### Band gaps of crystals that contain silicon

For 7 crystals that contain silicon we have calculated the band gaps with PBEsol+U, using Quantum ESPRESSO 7.5, and the results are collected in the following table. The structures used here are not relaxed with the present method but had been relaxed earlier with LDA. One column stands apart: the mean atomic mass is fixed by the formula and is not a result of the calculations.

\begin{tabular}{lrrr}
\hline
crystal & structure & band gap (eV) & mean atomic mass (u) \\
\hline
TiSiO4 & Cmmm & 1.385 & 23.3 \\
Hf2SiSnO8 & I-4m2 & 3.650 & 52.6 \\
SnSiO4 & Cmmm & 2.354 & 35.1 \\
HfSiO4 & Cmmm & 1.929 & 45.1 \\
Hf4TiSi2SnO16 & P-4m2 & 3.876 & 49.7 \\
SiGeO4 & Cmmm & 3.367 & 27.5 \\
Hf2TiSiO8 & I-4m2 & 4.159 & 46.7 \\
\hline
\end{tabular}

Of all the crystals in the table, Hf2TiSiO8 has the largest band gap, 4.159 eV, and TiSiO4 the smallest, 1.385 eV. On the whole, the band gap is larger where the mean atomic mass is higher. This is a tendency, not a strict law. The tendency does not hold for Hf2SiSnO8 and Hf2TiSiO8. Here the crystal with the higher mean atomic mass, Hf2SiSnO8 (52.6 u against 46.7 u), has the smaller band gap: 3.650 eV against 4.159 eV. It is useful to split the table. The 4 crystals that contain hafnium average 3.403 eV in band gap, while the others average 2.369 eV.